For 13 crystals that contain manganese, we calculated the formation energy, density and maximum zone-centre phonon frequency without LO shift with MACE-MPA-0, using MACE, and collect the results here.

```
crystal     structure  formation energy (eV/atom)  density (g/cm³)  max. phonon at Γ, no LO shift (cm⁻¹)
Ta2MnFe        P4/mmm                     -0.2406           13.754                                255.22
Mn2Ni3Pt3        P4mm                     -0.2515           13.380                                243.37
Mn3FeRu12       Im-3m                      0.1056           11.042                                189.10
MnFeNi5Pd        Amm2                     -0.0960            8.862                                266.88
Mn6CoMo         P-6m2                      0.0526            8.729                                186.88
MnFeCo3Ni3       R-3m                     -0.0354            8.525                                280.52
Mn2ZnNi4Ge       C2/m                     -0.2237            8.256                                247.28
Mn3Cu3SbP2        P-6                     -0.0754            6.984                                294.47
Mn3CdTe4        P-3m1                     -0.1768            6.331                                153.18
TaMn4Al8       I4/mmm                     -0.2634            5.610                                352.93
MnSnSe3            R3                     -0.3933            5.487                                192.08
Mn2ZnCdSe4         Pm                     -0.5494            4.723                                196.27
Mn2TeSe         P-4m2                     -0.2777            4.438                                188.94
```

The highest maximum zone-centre phonon frequency without LO shift in the table belongs to TaMn4Al8 (352.93 cm⁻¹), the lowest to Mn3CdTe4 (153.18 cm⁻¹). Here the maximum zone-centre phonon frequency without LO shift does not follow the density in any obvious way. Compare MnFeNi5Pd and Mn6CoMo. Their densities are close, 8.862 g/cm³ and 8.729 g/cm³, yet their maximum zone-centre phonon frequencies without LO shift are 266.88 cm⁻¹ and 186.88 cm⁻¹.